For 9 crystals that contain nitrogen we calculated the volume per atom and density with PBE in the unnamed code, and the table collects those values. You get the mean atomic mass straight from the formula, so it isn't a calculated result.

```json
[
  {"crystal": "ScGa2N3", "structure": "P3m1", "mean atomic mass (u)": 37.74, "volume per atom (Å³)": 12.7, "density (g/cm³)": 4.93},
  {"crystal": "GaN", "structure": "P6_3mc", "mean atomic mass (u)": 41.87, "volume per atom (Å³)": 11.8, "density (g/cm³)": 5.91},
  {"crystal": "Zr2AlN3", "structure": "P3m1", "mean atomic mass (u)": 41.91, "volume per atom (Å³)": 13.9, "density (g/cm³)": 5.01},
  {"crystal": "ZrMnN2", "structure": "P4/mmm", "mean atomic mass (u)": 43.54, "volume per atom (Å³)": 10.1, "density (g/cm³)": 7.19},
  {"crystal": "Mg3Sn2N2", "structure": "Cmmm", "mean atomic mass (u)": 48.34, "volume per atom (Å³)": 24.7, "density (g/cm³)": 3.25},
  {"crystal": "ZrZn6In3N5O5", "structure": "P1", "mean atomic mass (u)": 48.90, "volume per atom (Å³)": 14.0, "density (g/cm³)": 5.82},
  {"crystal": "Ti2WN3", "structure": "R32", "mean atomic mass (u)": 53.60, "volume per atom (Å³)": 9.8, "density (g/cm³)": 9.04},
  {"crystal": "TiW2N3", "structure": "P-62m", "mean atomic mass (u)": 76.26, "volume per atom (Å³)": 10.1, "density (g/cm³)": 12.60},
  {"crystal": "Cs3N", "structure": "P6/mmm", "mean atomic mass (u)": 103.18, "volume per atom (Å³)": 46.5, "density (g/cm³)": 3.68}
]
```

A crystal with a larger volume per atom here usually has a lower density, though it isn't a strict rule. If you compare ZrZn6In3N5O5 with ScGa2N3, it goes against the trend. ZrZn6In3N5O5 has the larger volume per atom (14.0 Å³ against 12.7 Å³), and still its density (5.82 g/cm³) is higher than that of ScGa2N3 (4.93 g/cm³). Here the heavier atoms win. ZrZn6In3N5O5 has a mean atomic mass of 48.90 u against 37.74 u for ScGa2N3, and that is why it ends up denser despite its larger volume per atom. Among these crystals, Cs3N has the largest volume per atom, 46.5 Å³, while Ti2WN3 has the smallest, 9.8 Å³. With PBE, volumes usually come out slightly larger than measured ones, which makes the densities slightly too low.